### Point defects in crystals that contain zinc: maximum gap near the Fermi level and maximum atomic spin moment

For 8 point defects in crystals that contain zinc, the table gives the maximum gap near the Fermi level and maximum atomic spin moment as calculated with PBEsol in CP2K 2026.2. All crystal structures are relaxed beforehand with r2SCAN.

```
crystal     crystal structure                             defect  max. gap near the Fermi level (eV)  max. spin moment of an atom (μB)
ZnTe                 wurtzite         Cr-doped, cell of 36 atoms                                0.53                             4.240
ZnS                    P6_3mc         Cr-doped, cell of 32 atoms                                0.60                             3.965
ZnSiO3                   Imm2                            8.33% N                                1.51                             0.753
Ba2ZnAsN               P2_1/m   N interstitial, cell of 31 atoms                                0.25                             0.398
Ba2ZnGe2O7            P-42_1m       Ba vacancy, cell of 23 atoms                                3.13                             0.265
Mg2ZnO3                 P-3m1       Zn vacancy, cell of 23 atoms                                3.22                             0.264
MgZnMo2O8                  P2          V-doped, cell of 24 atoms                                2.11                             0.256
ZnMoO4                      –  Li-doped, sheet, cell of 36 atoms                                2.93                             0.084
```

A larger maximum gap near the Fermi level largely goes together with a smaller maximum atomic spin moment, though not for every pair of crystals. Compared with the N interstitial in Ba2ZnAsN, Cr-doped ZnS has a larger maximum gap near the Fermi level (0.60 eV against 0.25 eV) but a larger maximum atomic spin moment (3.965 μB against 0.398 μB), contrary to the trend. The maximum gap near the Fermi level ranges from 0.25 eV for the N interstitial in Ba2ZnAsN to 3.22 eV for the Zn vacancy in Mg2ZnO3.